### Crystals that contain lithium, computed longitudinal speed of sound, Drude plasma energy and Poisson's ratio

The table holds calculated longitudinal speed of sound, Drude plasma energy and Poisson's ratio of 9 crystals that contain lithium. Method: PBEsol. Program: VASP.

```
crystal   structure  longitudinal speed of sound (km/s)  Drude plasma energy (eV)  Poisson's ratio
LiRuPb2     Heusler                                3.13                       4.7             0.41
LiFePt2      P4/mmm                                4.27                       6.0             0.34
LiIn2Pt     Heusler                                3.75                       7.0             0.34
LiCu3    Cu3Au type                                4.83                       7.7             0.32
LiIn2Rh     Heusler                                4.36                       7.0             0.32
LiIr        WC type                                4.44                       7.1             0.31
LiAlSi       P4/nmm                                6.23                       2.3             0.29
LiAl2Pd     Heusler                                6.25                       7.1             0.27
LiAl          Fd-3m                                7.37                       3.0             0.21
```

The Poisson's ratio is highest for LiRuPb2 (0.41) and lowest for LiAl (0.21). Where the longitudinal speed of sound is higher, the Poisson's ratio is mostly lower. LiCu3 does not follow this. Its longitudinal speed of sound is higher than that of LiIr, 4.83 km/s against 4.44 km/s. Yet its Poisson's ratio is higher: 0.32 against 0.31.